**On the defect formation energy, outward shift of the neighbours and gap between filled and empty levels of point defects in crystals that contain aluminium**

Calculations with LDA in VASP 6.6.1 provide the defect formation energy, outward shift of the neighbours and gap between filled and empty levels of the 11 point defects in crystals that contain aluminium gathered in the table below.

```
crystal	crystal structure	defect	defect formation energy (eV)	mean outward shift of neighbours (Å)	gap between filled and empty levels (eV)
AlBAs2	R3m	As vacancy (next to 1 Al and 3 B), cell of 27 atoms	3.82	0.13	0.000
Al4GaAs5	Imm2	As vacancy (next to 2 Al and 2 Ga), cell of 29 atoms	3.66	-0.27	0.000
AlGaSbAs	Pm	Al vacancy (next to 3 As and 1 Sb), cell of 31 atoms	2.85	-0.23	0.000
ScAlN2	R-3m	Al-on-Sc antisite, +2% biaxial strain in the (0001) plane, cell of 32 atoms	1.91	-0.07	0.598
AlB3As2P2	R3m	Al-on-As antisite (4-fold site), cell of 32 atoms	1.70	0.08	0.000
Al2InSb3	P3m1	Sb-on-In antisite, cell of 24 atoms	1.52	0.16	0.039
GaAlSb2	P3m1	Ga-on-Sb antisite (site 6 of 6), cell of 36 atoms	1.17	-0.17	0.000
InAlSb2	P-4m2	In-on-Al antisite, cell of 32 atoms	0.11	0.11	0.521
Al3Ga2Sb5	R3m	Ga-on-Al antisite (site 1 of 3), cell of 30 atoms	0.05	-0.02	0.513
ScAl2Ga3N6	P3m1	Sc-on-Al antisite (site 2 of 2), cell of 36 atoms	-0.39	0.14	2.615
AlGa2In2N5	R3m	Al-on-In antisite (site 2 of 2), cell of 40 atoms	-2.76	-0.13	0.888
```

The gap between filled and empty levels broadly moves against the defect formation energy, so that crystals whose defect formation energy is higher tend to have a gap between filled and empty levels that is smaller. The tendency does not hold everywhere. Compared with the Ga-on-Sb antisite in GaAlSb2, the Al-on-Sc antisite in ScAlN2 has the higher defect formation energy (1.91 eV against 1.17 eV) but a gap between filled and empty levels that is larger, 0.598 eV against 0.000 eV. Among the 3 crystals that contain nitrogen, the gap between filled and empty levels is 1.367 eV on average, while the remaining crystals give a mean of 0.134 eV. The defects considered here are neutral, and their energies refer to atoms exchanged with the pure elements.